**Crystals that contain oxygen and their calculated effective electron mass and minimum direct gap**

The table below lists the effective electron mass and minimum direct gap of 15 crystals that contain oxygen, calculated with PBE in CP2K. Structural relaxation had been carried out beforehand with r2SCAN, and the resulting structures were used without further change. The column for the mean atomic mass is derived from the formula of each crystal rather than from the calculations.

```
crystal	mean atomic mass (u)	electron mass (mₑ)	minimum direct gap (eV)
K2TeOF4 (Cmcm)	37.22	1.528	4.8
Rb3NbO8 (I-42m)	39.78	2.144	3.0
ZrHfO4 (I4_1/a)	55.62	0.864	4.5
HfGeO4 (P6_3mc)	52.52	0.743	4.6
NaLaZr2O6 (P4/mmm)	44.03	0.539	3.3
TaAgO3 (Fd-3m)	67.36	0.429	1.6
BaSrTiPbO6 (Pmm2)	57.60	0.508	1.8
KLaSn2O6 (P4/mmm)	51.14	0.194	1.8
HfSi2GeO8 (Pmmm)	36.27	0.515	1.8
ZrSnPb2O6 (P4/mmm)	72.03	0.290	2.3
Mg2TiGeO6 (Cc)	26.51	0.545	3.8
CaHf2SnO6 (Amm2)	61.18	0.860	3.3
Mg2HfTiO6 (Fm-3m)	37.10	0.279	1.2
SiGeSn2O8 (Pmmm)	38.84	0.211	1.2
KLuZr2O6 (Pmm2)	49.25	0.495	4.1
```

The largest effective electron mass in the table belongs to Rb3NbO8, at 2.144 mₑ, while the smallest is that of KLaSn2O6, at 0.194 mₑ. A tendency can be observed for the minimum direct gap to be larger in crystals whose effective electron mass is larger, though not without exceptions. Rb3NbO8 departs from this tendency: its effective electron mass is larger than that of HfGeO4 (2.144 mₑ against 0.743 mₑ), yet its minimum direct gap is smaller (3.0 eV against 4.6 eV).